The minimum direct gaps reported here for 12 crystals that contain nitrogen are calculated values. They were obtained with Quantum ESPRESSO, using PBE+D3(BJ). The geometries were not relaxed in these calculations but had been optimized earlier with PBEsol. Mean atomic masses were obtained from the chemical formulas rather than from the calculations.

```
crystal     structure  mean atomic mass (u)  minimum direct gap (eV)
AlGa2In3N6       P3m1                  49.6                      0.3
Sr6SbPN2       P4/mmm                  70.6                      0.3
Ga2InN3          P3m1                  49.4                      0.5
Ga3In2N5           C2                  50.9                      0.7
Ca6AsPN2       P4/mmm                  37.4                      0.7
Li3N           P6/mmm                   8.7                      1.3
Sr2NCl           R-3m                  56.2                      1.9
AlGa2N3        Cmc2_1                  34.7                      2.7
GaAlN2            R3m                  31.2                      2.7
AlN          P6_3/mmc                  20.5                      3.4
SrC2S2N2         C2/c                  29.1                      3.8
Mg3ZnSi4N8         P1                  22.7                      4.2
```

In general, a higher mean atomic mass is accompanied by a smaller minimum direct gap. An exception to this trend is Sr2NCl: its mean atomic mass is higher than that of Ga2InN3 (56.2 u vs 49.4 u), yet its minimum direct gap is larger (1.9 eV vs 0.5 eV). The mean minimum direct gap amounts to 0.5 eV for the 3 crystals that contain indium and to 2.3 eV for all other crystals in the table. From calculations of this kind it is not apparent whether all of these crystals can be made. Some of them exist only on paper.